The table reports minimum direct gaps for 10 crystals that contain tungsten. These values were not measured but calculated, with PBE0@PBE in GPAW 26.7.0. The geometries used here had been obtained beforehand by relaxation with rev-vdW-DF2. Unlike the other quantities, the mean atomic mass was not calculated but derived from the formula.

```
crystal    structure  minimum direct gap (eV)  mean atomic mass (u)
WTeS              Pm                    1.833                 114.5
WMoTe3Se          Pm                    1.967                 123.6
WMo3Te8         Pmm2                    1.976                 124.4
WMoTe4            Cm                    2.135                 131.7
WMoSe4            Cc                    2.219                  99.3
W3MoSe3S5         Pm                    2.460                  87.1
WBr2O2          Pmma                    2.612                  75.1
HgWSO6       P-42_1m                    3.997                  56.9
HgWSeO6      P-42_1m                    4.631                  62.2
HgWTeO6      P-42_1m                    4.817                  67.6
```

The largest minimum direct gap in the table is found for HgWTeO6 (4.817 eV), and the smallest minimum direct gap for WTeS (1.833 eV). Across the table, a higher mean atomic mass mostly coincides with a smaller minimum direct gap. One deviation is seen for WMoTe4 compared with WTeS: the mean atomic mass is higher for WMoTe4 (131.7 u) than for WTeS (114.5 u), whereas the minimum direct gap of WMoTe4 (2.135 eV) is larger than that of WTeS (1.833 eV).